For 6 crystals that contain indium, the electron mean free path at 300 K, phonon-limited resistivity at 300 K and volume per atom given below were calculated with r2SCAN in the unnamed plane-wave code.

| crystal | structure | electron mean free path at 300 K (nm) | resistivity from phonons at 300 K (μΩ cm) | volume per atom (Å³) |
|---|---|---|---|---|
| InCu3 | P6_3/mmc | 15.34 | 5.5 | 13.83 |
| InPd7 | Fm-3m | 7.24 | 15.8 | 15.41 |
| V2In | I4/mmm | 7.52 | 16.4 | 15.88 |
| ZrInNi2 | P6_3/mmc | 6.04 | 20.2 | 15.90 |
| In3Ni2Au | Cmmm | 10.82 | 12.5 | 18.70 |
| LaIn2 | Imma | 3.03 | 87.8 | 28.46 |

The volume per atom ranges from 13.83 Å³ for InCu3 to 28.46 Å³ for LaIn2. Crystals with a larger volume per atom tend to have a higher phonon-limited resistivity at 300 K as well. The trend does not hold for In3Ni2Au relative to V2In. The volume per atom is larger for In3Ni2Au (18.70 Å³) than for V2In (15.88 Å³), while the phonon-limited resistivity at 300 K is lower for In3Ni2Au (12.5 μΩ cm) than for V2In (16.4 μΩ cm).